**Computed data for crystals of the CdI2 type that contain cobalt: mean nearest-neighbour distance and basal-plane Drude plasma energy**

Listed below are the mean nearest-neighbour distance and basal-plane Drude plasma energy of 7 crystals of the CdI2 type that contain cobalt. All values were calculated with PBEsol in VASP.

| crystal | mean nearest-neighbour distance (Å) | basal-plane Drude plasma energy (eV) |
|---|---|---|
| FeCo2 | 2.4439 | 6.13 |
| Co2Ru | 2.4697 | 7.78 |
| CoCu2 | 2.4764 | 6.67 |
| Al2Co | 2.4284 | 5.40 |
| Co2Rh | 2.4670 | 7.10 |
| CoRu2 | 2.5569 | 8.41 |
| Co2Cu | 2.4119 | 6.55 |

The mean nearest-neighbour distance is largest for CoRu2 (2.5569 Å) and smallest for Co2Cu (2.4119 Å). A higher basal-plane Drude plasma energy mostly goes with a larger mean nearest-neighbour distance. Against this tendency, Co2Ru has a higher basal-plane Drude plasma energy than CoCu2 (7.78 eV and 6.67 eV) and still a smaller mean nearest-neighbour distance (2.4697 Å and 2.4764 Å).